Here are mean nearest-neighbour distance and band gap for 7 films with (010) faces that contain oxygen. Every value was calculated with optB88-vdW, using CP2K 2026.2.

```
crystal	crystal structure	film	mean nearest-neighbour distance (Å)	band gap (eV)
LaCO(010)	C2/m	4.0 Å	1.92	3.6
ZrTiO4(010)	P2_12_12	12.8 Å	1.92	2.7
Li2O(010)	Pnma	7.7 Å	1.90	2.4
HfSnO4(010)	–	7 Å, O at the surface	2.01	2.2
Hf3Sn3S4O8(010)	–	7 Å, S at the surface	2.12	1.2
Hf3Sn3Se4O8(010)	–	7 Å, Se at the surface	2.15	0.4
TiWO4(010)	Cmmm	6.9 Å	1.94	0.0
```

Hf3Sn3Se4O8(010) has the largest mean nearest-neighbour distance here (2.15 Å), and Li2O(010) the smallest (1.90 Å). By and large, the mean nearest-neighbour distance is smaller for crystals whose band gap is larger. An exception shows up with Hf3Sn3S4O8(010), whose band gap of 1.2 eV is larger than that of TiWO4(010) (0.0 eV). Its mean nearest-neighbour distance, 2.12 Å, is nonetheless larger than the 1.94 Å of TiWO4(010).